# Results for elemental crystals: mean nearest-neighbour distance, shear modulus, elastic constant C12 and elastic constant C11

I have now computed mean nearest-neighbour distance, shear modulus, elastic constant C12 and elastic constant C11 for 11 elemental crystals with PBE, running the unnamed code, and the results are collected in the following table.

| crystal | structure | mean nearest-neighbour distance (Å) | shear modulus (GPa) | C12 (GPa) | C11 (GPa) |
|---|---|---|---|---|---|
| Sr | bcc | 4.119 | 6.2 | 10.96 | 13.98 |
| Al | fcc | 2.857 | 31.5 | 60.34 | 114.22 |
| Ge | diamond | 2.495 | 43.3 | 36.75 | 102.82 |
| Si | P6_3/mmc | 2.364 | 61.4 | 48.91 | 181.03 |
| Ni | Fd-3m | 2.433 | 77.4 | 127.57 | 255.33 |
| Rh | Fd-3m | 2.666 | 77.7 | 157.59 | 279.67 |
| Co | Fd-3m | 2.435 | 81.5 | 142.44 | 278.27 |
| Fe | bcc | 2.453 | 87.8 | 150.53 | 283.13 |
| Cr | bcc | 2.466 | 127.8 | 140.97 | 496.56 |
| Fe | hcp | 2.409 | 188.1 | 173.27 | 544.92 |
| C | diamond | 1.547 | 517.7 | 123.92 | 1050.41 |

I see a general tendency for a higher elastic constant C11 to go with a higher elastic constant C12. The trend fails for C and Rh. C leads in elastic constant C11, 1050.41 GPa to 279.67 GPa, and yet its elastic constant C12 of 123.92 GPa is lower than the 157.59 GPa of Rh.